# The outward shift of the neighbours, maximum shift of a host atom and maximum gap near the Fermi level of point defects in crystals that contain sodium

This table holds calculated outward shift of the neighbours, maximum shift of a host atom and maximum gap near the Fermi level for 13 point defects in crystals that contain sodium. The method was r2SCAN, run in VASP.

```
crystal   crystal structure                                                defect  mean outward shift of neighbours (Å)  max. shift of a host atom (Å)  max. gap near the Fermi level (eV)
Na2SiO3              Cmc2_1                          Si vacancy, cell of 35 atoms                                  -0.2                          1.486                                2.61
Na3BiSe4              I-43m                   Se-on-Bi antisite, cell of 32 atoms                                  -0.2                          0.156                                0.96
NaYS2                  R-3m                    Y-on-Na antisite, cell of 28 atoms                                  -0.1                          0.108                                2.42
Na3AgS2                Ibam     Ag-on-Na antisite (site 1 of 2), cell of 24 atoms                                  -0.1                          0.109                                2.32
Na3BrCl2             I4/mmm  Na vacancy (next to 4 Br and 2 Cl), cell of 29 atoms                                   0.0                          0.114                                5.49
Na2PtC2               P-3m1                          Pt vacancy, cell of 29 atoms                                   0.0                          0.121                                0.65
NaZnAs               P4/nmm                          Zn vacancy, cell of 23 atoms                                   0.0                          0.151                                1.01
K2NaAlF6              Fm-3m                          Al vacancy, cell of 39 atoms                                   0.0                          0.424                                5.94
NaTaN2                 R-3m                          Na vacancy, cell of 27 atoms                                   0.0                          0.067                                1.82
NaYbS2                 R-3m                          Yb vacancy, cell of 27 atoms                                   0.1                          0.098                                2.75
NaCl              rock salt                          Na vacancy, cell of 31 atoms                                   0.1                          0.078                                6.13
NaS                P6_3/mmc      S-on-Na antisite (site 2 of 2), cell of 32 atoms                                   0.1                          0.387                                1.08
NaCrO2                 R-3m                          Cr vacancy, cell of 27 atoms                                   0.2                          0.243                                1.81
```

Sorting by the maximum gap near the Fermi level does not sort the maximum shift of a host atom in any clear way.